I ran PBE calculations in CP2K 2026.2 for 8 films that contain silicon, and the table collects the resulting mean nearest-neighbour distance, density of states near the Fermi level and work function.

| crystal | crystal structure | film | mean nearest-neighbour distance (Å) | DOS within 0.2 eV of the Fermi level (states/eV per atom) | work function (eV) |
|---|---|---|---|---|---|
| Hf2Si3Ge(100) | C2 | 4.4 Å | 2.52 | 0.48 | 4.30 |
| Zr3Ti2Si10(001) | – | 9 Å, Ti at the surface | 2.51 | 0.42 | 4.68 |
| Pt2Si(100) | I4/mmm | 7.9 Å | 2.46 | 0.57 | 5.26 |
| CoNiSiGe(100) | P2_1 | 4.5 Å | 2.36 | 0.69 | 4.45 |
| HfNi2Si2(100) | I4/mmm | 3.7 Å | 2.34 | 0.58 | 4.53 |
| CoSi2(110) | fluorite | 11.4 Å | 2.31 | 0.49 | 4.90 |
| NiSi(100) | Pnma | 10.3 Å | 2.29 | 0.42 | 4.74 |
| NiPdSi2(010) | P2_1/m | 3.4 Å | 2.23 | 0.52 | 4.53 |

In this table there is no clear relation between the density of states near the Fermi level and the work function.